**Exercise on crystals that contain aluminium: volume per atom and formation energy**

For this exercise we calculated the volume per atom and formation energy of 9 crystals that contain aluminium with PBE, using VASP, and collected the results in the table.

```
crystal,structure,volume per atom (Å³),formation energy (eV/atom)
Al4CuRu,P4/nmm,16.59,-0.253
Mg3Mn3Al7,P6_3/mmc,16.25,-0.060
Al2GaInSb4,Pmm2,31.60,-0.145
Zr3Al2CoB,Fd-3m,16.56,-0.554
ScAlN2,P-6m2,11.93,-1.393
YAl3O6,C2/m,11.68,-3.071
Al5Cu2Ag2Rh,Cm,15.78,-0.280
Ti6Al16Fe7,Immm,14.29,-0.374
Al2Co2Pt,I4/mmm,12.83,-0.547
```

Crystals with a larger volume per atom mostly have a higher formation energy as well, although this is a tendency rather than a strict rule. Al4CuRu and Mg3Mn3Al7 go against this. The volume per atom is larger for Al4CuRu (16.59 Å³) than for Mg3Mn3Al7 (16.25 Å³), whereas the formation energy of Al4CuRu, -0.253 eV/atom, is lower than that of Mg3Mn3Al7, -0.060 eV/atom.